**Table of mean nearest-neighbour distance, Drude plasma energy, product of resistivity and mean free path and Fermi velocity for crystals of two elements**

For 6 crystals of two elements we calculated mean nearest-neighbour distance, Drude plasma energy, product of resistivity and mean free path and Fermi velocity with PW91, using SIESTA, and collected the results in the table.

| crystal | structure | mean nearest-neighbour distance (Å) | Drude plasma energy (eV) | resistivity × mean free path (×10⁻¹⁶ Ω m²) | mean Fermi velocity (×10⁵ m/s) |
|---|---|---|---|---|---|
| BaAu2 | P6/mmm | 3.034 | 4.24 | 23.65 | 6.4 |
| AlIr | CsCl type | 2.618 | 4.41 | 22.57 | 4.3 |
| MgAg | CsCl type | 2.879 | 8.51 | 9.26 | 13.0 |
| TiAl | P4/mmm | 2.824 | 4.83 | 8.91 | 3.7 |
| MgAu | CsCl type | 2.851 | 8.86 | 8.82 | 13.7 |
| AlRu | CsCl type | 2.610 | 7.62 | 5.66 | 5.4 |

In most pairs, the crystal with the larger product of resistivity and mean free path has the lower Drude plasma energy. The tendency does not hold for MgAg and TiAl. The product of resistivity and mean free path of MgAg is larger, at 9.26 ×10⁻¹⁶ Ω m² against 8.91 ×10⁻¹⁶ Ω m², but its Drude plasma energy is higher: 8.51 eV against 4.83 eV. For TiAl and MgAu the product of resistivity and mean free path is almost the same, 8.91 ×10⁻¹⁶ Ω m² and 8.82 ×10⁻¹⁶ Ω m², but the Drude plasma energies differ clearly, at 4.83 eV and 8.86 eV. The largest product of resistivity and mean free path in the table belongs to BaAu2, at 23.65 ×10⁻¹⁶ Ω m². At the other end is AlRu, with 5.66 ×10⁻¹⁶ Ω m².